Calculated values of elastic constant C33 and elastic constant C11 are given below for 13 crystals of space group P3m1. All were obtained with PET-OMAD-S in UPET.

```json
[
  {"crystal": "TiMoCN", "C33 (GPa)": 640, "C11 (GPa)": 486},
  {"crystal": "ZrNb2Mo3N6", "C33 (GPa)": 638, "C11 (GPa)": 478},
  {"crystal": "AlB2PN2", "C33 (GPa)": 513, "C11 (GPa)": 347},
  {"crystal": "TaMoN", "C33 (GPa)": 451, "C11 (GPa)": 397},
  {"crystal": "TaNbWC3", "C33 (GPa)": 426, "C11 (GPa)": 484},
  {"crystal": "Cu2AgIr", "C33 (GPa)": 275, "C11 (GPa)": 311},
  {"crystal": "HfTa2SiC4", "C33 (GPa)": 269, "C11 (GPa)": 291},
  {"crystal": "Al2BP3", "C33 (GPa)": 224, "C11 (GPa)": 160},
  {"crystal": "ScIn2N3", "C33 (GPa)": 223, "C11 (GPa)": 216},
  {"crystal": "Ga3As2N", "C33 (GPa)": 173, "C11 (GPa)": 126},
  {"crystal": "Zr2Si4Ge3C3", "C33 (GPa)": 143, "C11 (GPa)": 144},
  {"crystal": "Zn3CdS4", "C33 (GPa)": 137, "C11 (GPa)": 105},
  {"crystal": "Al3Ga3Sb2As4", "C33 (GPa)": 119, "C11 (GPa)": 107}
]
```

Of the crystals listed, TiMoCN has the highest elastic constant C11, at 486 GPa, and Zn3CdS4 the lowest, at 105 GPa. The elastic constant C11 and the elastic constant C33 tend to rise together, with a higher elastic constant C11 usually accompanied by a higher elastic constant C33. The tendency does not hold for TaNbWC3 compared with AlB2PN2. With elastic constant C11 values of 484 GPa and 347 GPa, their elastic constants C33 are 426 GPa and 513 GPa, so the elastic constant C33 of TaNbWC3 is lower. Among the 3 crystals that contain molybdenum, the elastic constant C11 averages 454 GPa, against 229 GPa among the others.

It should be kept in mind that some of these crystals are known only from calculations. Whether all of them can be made is not shown here.